**Minimum direct gaps of crystals of two elements**

For this report, 8 crystals of two elements were studied. Their minimum direct gaps, as calculated with PBE+SOC in Elk 10.4.9, are shown in the table. The crystal structures used here had been relaxed beforehand with a different method, PBEsol. The mean atomic mass does not come from the calculations, since it is fixed by the chemical formula.

\begin{tabular}{lrrr}
\hline
crystal & structure & mean atomic mass (u) & minimum direct gap (eV) \\
\hline
RbCl & rock salt & 60.5 & 5.013 \\
RbF & rock salt & 52.2 & 5.867 \\
KCl & rock salt & 37.3 & 5.227 \\
CuCl & rock salt & 49.5 & 1.768 \\
AgCl & rock salt & 71.7 & 3.141 \\
CdF2 & fluorite & 50.1 & 3.497 \\
SrH2 & fluorite & 29.9 & 2.846 \\
PbCl2 & fluorite & 92.7 & 3.798 \\
\hline
\end{tabular}

No clear tendency links the mean atomic mass to the minimum direct gap in these results. Looking at the minimum direct gap, the two ends of the range are RbF with 5.867 eV and CuCl with 1.768 eV.